# On the formation energy and density of crystals that contain phosphorus

For 9 crystals that contain phosphorus we list here the formation energy and density, which were obtained from calculations with LAK, carried out in VASP 6.6.1.

| crystal | formation energy (eV/atom) | density (g/cm³) |
|---|---|---|
| Ga2AsP (R3m) | -0.5222 | 4.5 |
| Ga4As3P (P-43m) | -0.5037 | 4.8 |
| Al4PN3 (Pm-3m) | -0.5261 | 3.6 |
| In2BiP (R3m) | -0.1971 | 5.8 |
| Ga5AsP4 (I-4m2) | -0.5561 | 4.2 |
| Al2InAsP2 (P3m1) | -0.5668 | 3.6 |
| GaB2PN2 (P3m1) | -0.4285 | 4.2 |
| In4SbP3 (P-43m) | -0.3825 | 4.8 |
| Al3GaAs2P2 (Pm) | -0.6260 | 3.4 |

A tendency can be seen between the two properties, in that a higher density usually comes with a higher formation energy. The tendency does not hold everywhere. Compared with GaB2PN2, Ga2AsP has the higher density (4.5 g/cm³ against 4.2 g/cm³) but a formation energy that is lower, -0.5222 eV/atom against -0.4285 eV/atom. The 5 crystals that contain arsenic have a mean formation energy of -0.5550 eV/atom, whereas the others average -0.3836 eV/atom. The highest formation energy in the table belongs to In2BiP and the lowest to Al3GaAs2P2, the two values being -0.1971 eV/atom and -0.6260 eV/atom.